This table holds the formation energy and mean nearest-neighbour distance of 11 crystals of space group R32. All values were computed in VASP at the r2SCAN level.

```json
[
  {"crystal": "IrRu5", "formation energy (eV/atom)": -0.039, "mean nearest-neighbour distance (Å)": 2.6508},
  {"crystal": "Cr3Mo3Ge2", "formation energy (eV/atom)": 0.013, "mean nearest-neighbour distance (Å)": 2.4370},
  {"crystal": "ZrBe5", "formation energy (eV/atom)": 0.361, "mean nearest-neighbour distance (Å)": 2.3338},
  {"crystal": "Ta3CN2", "formation energy (eV/atom)": -1.022, "mean nearest-neighbour distance (Å)": 2.2383},
  {"crystal": "HfFe2PbO6", "formation energy (eV/atom)": -1.978, "mean nearest-neighbour distance (Å)": 2.0164},
  {"crystal": "AlIn3O6", "formation energy (eV/atom)": -2.187, "mean nearest-neighbour distance (Å)": 2.0106},
  {"crystal": "SrNbAl2O6", "formation energy (eV/atom)": -2.936, "mean nearest-neighbour distance (Å)": 1.9506},
  {"crystal": "NbAg2AsO6", "formation energy (eV/atom)": -1.131, "mean nearest-neighbour distance (Å)": 1.8587},
  {"crystal": "CsBe2BO3F2", "formation energy (eV/atom)": -3.069, "mean nearest-neighbour distance (Å)": 1.6226},
  {"crystal": "RbBe2BO3F2", "formation energy (eV/atom)": -3.071, "mean nearest-neighbour distance (Å)": 1.6039},
  {"crystal": "Al2PbB2O7", "formation energy (eV/atom)": -2.715, "mean nearest-neighbour distance (Å)": 1.5508}
]
```

The formation energy and the mean nearest-neighbour distance tend to go together. A higher formation energy usually comes with a larger mean nearest-neighbour distance. This does not hold for ZrBe5 against IrRu5. With 0.361 eV/atom its formation energy is higher than the -0.039 eV/atom of IrRu5, but its mean nearest-neighbour distance is smaller: 2.3338 Å compared with 2.6508 Å. A further case is NbAg2AsO6 compared with AlIn3O6. Although NbAg2AsO6 has the higher formation energy of the two, at -1.131 eV/atom against -2.187 eV/atom, it shows the smaller mean nearest-neighbour distance, 1.8587 Å against 2.0106 Å. The mean nearest-neighbour distance ranges from 1.5508 Å for Al2PbB2O7 up to 2.6508 Å for IrRu5.